The entries of the following table give the minimum direct gap, volume per atom and minimum optical phonon frequency of 6 crystals that contain lutetium, as computed with PBEsol in the unnamed plane-wave code.

<table>
<tr><th>crystal</th><th>minimum direct gap (eV)</th><th>volume per atom (Å³)</th><th>min. optical phonon at Γ (cm⁻¹)</th></tr>
<tr><td>LiLuRhSb (F-43m)</td><td>0.96</td><td>17.0</td><td>146</td></tr>
<tr><td>Lu2ScAlO6 (C2/m)</td><td>3.85</td><td>11.0</td><td>-69</td></tr>
<tr><td>KLuTe2 (R-3m)</td><td>2.14</td><td>33.2</td><td>87</td></tr>
<tr><td>LuPO4 (I4_1/amd)</td><td>5.98</td><td>11.4</td><td>114</td></tr>
<tr><td>Lu3NbO7 (Cmcm)</td><td>2.77</td><td>12.3</td><td>-94</td></tr>
<tr><td>LuAlO3 (R-3c)</td><td>5.08</td><td>9.9</td><td>-83</td></tr>
</table>

Among all entries, the largest volume per atom is found for KLuTe2 and the smallest volume per atom for LuAlO3, with values of 33.2 Å³ and 9.9 Å³ respectively. In these crystals, a larger volume per atom generally goes along with a smaller minimum direct gap. Comparing KLuTe2 with LiLuRhSb shows a departure from the tendency: KLuTe2 has the larger volume per atom (33.2 Å³ versus 17.0 Å³) but the larger minimum direct gap (2.14 eV versus 0.96 eV).

Negative entries in the phonon frequencies listed here should be read as imaginary frequencies, and their presence means that the structure is not stable in the form considered.